### Comparing distance to the site's neighbours, change in volume per atom and maximum gap near the Fermi level among point defects in crystals that contain zinc

Using CP2K 2026.2 with LDA, the distance to the site's neighbours, change in volume per atom and maximum gap near the Fermi level were calculated for 10 point defects in crystals that contain zinc, and the results are gathered in the table.

| crystal | crystal structure | defect | mean distance to neighbours (Å) | change in volume (%) | max. gap near the Fermi level (eV) |
|---|---|---|---|---|---|
| MgZnAl4O8 | F-43m | F-doped, cell of 28 atoms | 2.072 | 3.2 | 4.14 |
| ZnS | zinc blende | Cu-doped, cell of 32 atoms | 2.245 | -0.8 | 1.86 |
| ZnAl2S4 | I-4 | 10% Ge | 2.380 | 1.0 | 1.78 |
| ZnSe | wurtzite | 8.33% Al, +2% biaxial strain in the (0001) plane | 2.452 | 0.2 | 0.88 |
| Zn2GaCuS4 | I-42m | 12.5% Br | 2.569 | 5.2 | 0.80 |
| Zn5CdTeSe5 | Cm | 6.67% Cu | 2.383 | -0.8 | 0.79 |
| Zn2TeSe | R3m | I-doped, cell of 28 atoms | 2.815 | 3.2 | 0.57 |
| Zn3HgTe4 | Amm2 | 6.25% Sb | 2.609 | -0.3 | 0.51 |
| Zn3CdTe2Se2 | Cmm2 | Ga-doped, cell of 32 atoms | 2.611 | -0.3 | 0.49 |
| ZnSnP2 | I-42d | 10% Te | 2.772 | 2.5 | 0.49 |

Looking down the table, the crystals with a larger maximum gap near the Fermi level mostly show a smaller distance to the site's neighbours. I-doped Zn2TeSe does not fit this tendency: its maximum gap near the Fermi level is larger than that of Ga-doped Zn3CdTe2Se2 (0.57 eV against 0.49 eV), yet its distance to the site's neighbours is larger (2.815 Å against 2.611 Å). Splitting the table helps here: the 4 crystals that contain tellurium average 0.59 eV in maximum gap near the Fermi level, the remaining ones 1.66 eV.